# Crystals that contain germanium: minimum optical phonon frequency, maximum zone-centre phonon frequency without LO shift and formation energy

For each of 15 crystals that contain germanium, minimum optical phonon frequency, maximum zone-centre phonon frequency without LO shift and formation energy are given. These were obtained with r2SCAN, run in the unnamed plane-wave code.

```
crystal        structure  min. optical phonon at Γ (cm⁻¹)  max. phonon at Γ, no LO shift (cm⁻¹)  formation energy (eV/atom)
Zn4SiGeO8            I-4                             95.5                                 899.3                     −1.9863
HfTiGe2O6           I4mm                           −218.2                                 867.0                     −2.3619
Si3Ge2PbC2          P3m1                             55.6                                 736.1                      0.2240
Si2GeC              P3m1                            117.1                                 720.3                      0.3219
Si5Ge6Sn              C2                             81.8                                 408.8                      0.0382
Ge3P4               P31c                             60.9                                 402.4                      0.1486
MgCdGe2P4            I-4                             82.6                                 384.2                     −0.2882
HfTiSi2Ge2          F222                            120.2                                 368.4                     −0.4161
ZnCuAgGeS4           I-4                             57.8                                 365.6                     −0.5154
Mg2SiGeSe6            R3                             94.8                                 336.3                     −0.6478
TiMoGe              P3m1                            138.3                                 287.8                     −0.0017
PdRuGe      half-Heusler                            199.3                                 251.5                     −0.1558
Mg2HfGeSe6            R3                             56.1                                 240.7                     −1.0013
SrCuGe3             I4mm                             98.1                                 219.2                     −0.3434
TiGe3             I4/mmm                             25.5                                 214.3                      0.0325
```

At 0.3219 eV/atom, the formation energy of Si2GeC is the highest in the table. The lowest is that of HfTiGe2O6, at −2.3619 eV/atom. In this table, the minimum optical phonon frequency does not follow the formation energy in any clear way. The mean formation energy is −1.2598 eV/atom for the 3 crystals that contain hafnium and −0.2645 eV/atom for all others.

In the phonon table, an imaginary frequency is listed as a negative value. Such a mode means that the structure is unstable as given.